## Results for crystals that contain scandium: densities of states near the Fermi level

Listed below are the densities of states near the Fermi level of 6 crystals that contain scandium, as calculated with HISS in the unnamed code. Before these calculations, all structures were relaxed with r2SCAN. Unlike the other columns, the mean atomic mass is simply worked out from the formula.

```
crystal            DOS within 0.2 eV of the Fermi level (states/eV per atom)  mean atomic mass (u)
Sc2TiN3 (P-3m1)                                                          0.2                  30.0
Sc2ZrN3 (P-3m1)                                                          0.1                  37.2
Ba2ScTiO6 (Fm-3m)                                                        0.5                  46.3
Ba2ScZrO6 (Fm-3m)                                                        0.5                  50.7
Ba2ScSnO6 (Fm-3m)                                                        0.7                  53.4
Ba2ScHfO6 (Fm-3m)                                                        0.5                  59.4
```

Looking at the density of states near the Fermi level column, the values range from 0.1 states/eV per atom for Sc2ZrN3 up to 0.7 states/eV per atom for Ba2ScSnO6. In most cases, the crystal with the higher mean atomic mass also has the higher density of states near the Fermi level. An exception: Sc2ZrN3 has a mean atomic mass of 37.2 u and Sc2TiN3 one of 30.0 u, so the mean atomic mass of Sc2ZrN3 is higher. Even so, the density of states near the Fermi level of Sc2ZrN3 (0.1 states/eV per atom) is lower than that of Sc2TiN3 (0.2 states/eV per atom). Bear in mind that some of these crystals exist only on paper, and calculations like these don't show which ones can be made.